## Calculated defect formation energy and gap between filled and empty levels for point defects in crystals that contain aluminium

Here we list defect formation energy and gap between filled and empty levels for 13 point defects in crystals that contain aluminium. The calculations used r2SCAN and were run in GPAW 26.7.0.

| crystal | crystal structure | defect | defect formation energy (eV) | gap between filled and empty levels (eV) |
|---|---|---|---|---|
| AlGaInSb2As | Pm | As-on-Sb antisite (site 2 of 4), cell of 24 atoms | -0.4 | 0.000 |
| AlIn7Sb2As6 | Pm | As vacancy (site 6 of 6), cell of 31 atoms | 2.7 | 0.000 |
| GaAlAs2 | P3m1 | Al vacancy (site 2 of 3), cell of 35 atoms | 4.4 | 0.000 |
| Al3AsP2 | P3m1 | H interstitial, cell of 25 atoms | 2.2 | 0.000 |
| Al2InP3 | Pmm2 | P vacancy (site 4 of 4), cell of 23 atoms | 4.8 | 0.000 |
| AlGa2Sb3 | Pm | Sb vacancy (site 4 of 6), cell of 23 atoms | 3.2 | 0.000 |
| MgAl2S4 | spinel | Mg vacancy, cell of 27 atoms | 5.7 | 0.000 |
| Al2Ru | Fddd | Ru vacancy, cell of 23 atoms | 1.5 | 0.000 |
| AlGaIn4Sb6 | Pm | Sb vacancy (next to 1 Al, 1 Ga and 2 In), cell of 23 atoms | 2.9 | 0.000 |
| AlInO3 | Cm | In vacancy (4-fold site), cell of 29 atoms | 7.6 | 0.588 |
| AlIn2N3 | P3m1 | In vacancy (site 2 of 2), cell of 23 atoms | 5.8 | 0.635 |
| Al3As2P | Imm2 | As-on-P antisite, cell of 30 atoms | 0.3 | 1.791 |
| AlGaCu2S4 | I-4 | Al-on-Ga antisite, cell of 32 atoms | -1.1 | 1.802 |

The In vacancy in AlInO3 has the highest defect formation energy in the table, 7.6 eV. The Al-on-Ga antisite in AlGaCu2S4 has the lowest defect formation energy, -1.1 eV. Knowing the defect formation energy of a crystal here does not help predict its gap between filled and empty levels. All defects carry no charge. Atoms are exchanged with the pure elements when computing the energies.